Computed volume per atom and density in crystals of space group Cm that contain tin

Below are 19 crystals of space group Cm that contain tin. Their volume per atom and density come from PBEsol calculations run in GPAW. The column for mean atomic mass is taken from the formula alone.

```json
[
  {"crystal": "Li4Al2Ga4GeSn", "volume per atom (Å³)": 18.4, "mean atomic mass (u)": 46.00, "density (g/cm³)": 4.151},
  {"crystal": "Si3Ge2Sn", "volume per atom (Å³)": 23.1, "mean atomic mass (u)": 58.04, "density (g/cm³)": 4.164},
  {"crystal": "Si6Ge2Sn3C", "volume per atom (Å³)": 21.6, "mean atomic mass (u)": 56.83, "density (g/cm³)": 4.366},
  {"crystal": "Si3GeSn2", "volume per atom (Å³)": 24.8, "mean atomic mass (u)": 65.72, "density (g/cm³)": 4.400},
  {"crystal": "SiGe3Sn2", "volume per atom (Å³)": 26.0, "mean atomic mass (u)": 80.57, "density (g/cm³)": 5.141},
  {"crystal": "Si4Ge4Sn3Pb", "volume per atom (Å³)": 25.7, "mean atomic mass (u)": 80.52, "density (g/cm³)": 5.195},
  {"crystal": "Si2Ge3SnC6", "volume per atom (Å³)": 12.1, "mean atomic mass (u)": 38.74, "density (g/cm³)": 5.332},
  {"crystal": "Ge2Sn3", "volume per atom (Å³)": 29.8, "mean atomic mass (u)": 100.28, "density (g/cm³)": 5.585},
  {"crystal": "SiGe4SnC6", "volume per atom (Å³)": 12.4, "mean atomic mass (u)": 42.45, "density (g/cm³)": 5.702},
  {"crystal": "Sn2Sb2Se5", "volume per atom (Å³)": 27.3, "mean atomic mass (u)": 97.31, "density (g/cm³)": 5.921},
  {"crystal": "Si4Ge4SnPb3", "volume per atom (Å³)": 26.5, "mean atomic mass (u)": 95.26, "density (g/cm³)": 5.967},
  {"crystal": "Sn5PbTeSe2S3", "volume per atom (Å³)": 25.9, "mean atomic mass (u)": 98.54, "density (g/cm³)": 6.321},
  {"crystal": "Sn2TeSe", "volume per atom (Å³)": 28.6, "mean atomic mass (u)": 111.00, "density (g/cm³)": 6.441},
  {"crystal": "Al4Cu4PdSn", "volume per atom (Å³)": 14.8, "mean atomic mass (u)": 58.72, "density (g/cm³)": 6.580},
  {"crystal": "CdSnTeSe", "volume per atom (Å³)": 26.5, "mean atomic mass (u)": 109.42, "density (g/cm³)": 6.864},
  {"crystal": "SnPbTeS", "volume per atom (Å³)": 28.1, "mean atomic mass (u)": 121.39, "density (g/cm³)": 7.162},
  {"crystal": "GeSnPb5C5", "volume per atom (Å³)": 19.7, "mean atomic mass (u)": 107.28, "density (g/cm³)": 9.066},
  {"crystal": "Cu5Ag4Sn2Sb", "volume per atom (Å³)": 16.0, "mean atomic mass (u)": 92.37, "density (g/cm³)": 9.592},
  {"crystal": "Ni3CuSn2Bi", "volume per atom (Å³)": 16.8, "mean atomic mass (u)": 98.00, "density (g/cm³)": 9.694}
]
```

The volume per atom ranges from 12.1 Å³ for Si2Ge3SnC6 up to 29.8 Å³ for Ge2Sn3. In most cases a crystal whose mean atomic mass is higher than another's also has a volume per atom that is larger. GeSnPb5C5 and SiGe3Sn2 go the other way. Although the mean atomic mass of GeSnPb5C5 is higher (107.28 u versus 80.57 u), its volume per atom of 19.7 Å³ is smaller than the 26.0 Å³ found for SiGe3Sn2. The mean atomic mass is almost equal for Si3Ge2Sn (58.04 u) and Al4Cu4PdSn (58.72 u), but the volume per atom is 23.1 Å³ for the first and 14.8 Å³ for the second. Split by whether they contain copper, the crystals give mean volumes per atom of 15.9 Å³ (the 3 that do) and 23.5 Å³ (the rest).